Crystals of two elements: band gap, bulk modulus and transverse speed of sound

This table shows the band gap, bulk modulus and transverse speed of sound of 8 crystals of two elements. None of the values is measured: all were calculated in GPAW with PBEsol+D3(BJ).

| crystal | band gap (eV) | bulk modulus (GPa) | transverse speed of sound (km/s) |
|---|---|---|---|
| Al2Au (antifluorite) | 0.000 | 124.6 | 2.33 |
| AlAs (wurtzite) | 1.635 | 76.9 | 3.16 |
| GaAs (wurtzite) | 0.599 | 76.5 | 2.79 |
| GaSb (zinc blende) | 0.311 | 57.7 | 2.36 |
| Li2S (Pnma) | 3.635 | 50.0 | 4.04 |
| CaHg (CsCl type) | 0.000 | 49.4 | 1.83 |
| GaBi (zinc blende) | 0.000 | 47.3 | 1.70 |
| LiH (rock salt) | 2.666 | 41.9 | 7.59 |

Of all the crystals listed, LiH has the highest transverse speed of sound, at 7.59 km/s. The lowest transverse speed of sound belongs to GaBi, at 1.70 km/s. Crystals with a higher transverse speed of sound tend to have a larger band gap as well. LiH and Li2S are one example that goes against this tendency. LiH has the higher transverse speed of sound (7.59 km/s against 4.04 km/s), but its band gap is smaller: 2.666 eV against 3.635 eV.